Maximum atomic spin moment and formation energy for a set of crystals of four elements

The table below lists the maximum atomic spin moment and formation energy of 11 crystals of four elements, calculated with PBE in VASP 6.6.1.

| crystal | structure | max. spin moment of an atom (μB) | formation energy (eV/atom) |
|---|---|---|---|
| Ca3NiCu7Sn4 | P6_3mc | 0.00 | -0.308 |
| Ca2Co2Rh3B4 | Fmmm | 0.00 | -0.509 |
| V11MnB6C2 | P2/m | 0.00 | -0.645 |
| HfTi2WO8 | Pmmm | 0.49 | -2.777 |
| Co2NiCu4Pt | P4mm | 1.71 | 0.035 |
| Mn2Fe4CoPt | P4/mmm | 2.56 | 0.043 |
| Ba2Mn2CuAs4 | Ibam | 2.77 | -0.616 |
| Rb2MnInP2 | Cmce | 3.62 | -0.255 |
| GaFeAs2O6 | R3m | 3.96 | -1.292 |
| HfMn2Ni20P6 | Fm-3m | 4.00 | -0.446 |
| LaSmCrGa6 | F-43m | 5.34 | -0.461 |

In this set of crystals, formation energy and maximum atomic spin moment do not appear to be related in any clear way.

Calculations of this type do not establish that the crystals can be made, and a number of them exist only on paper.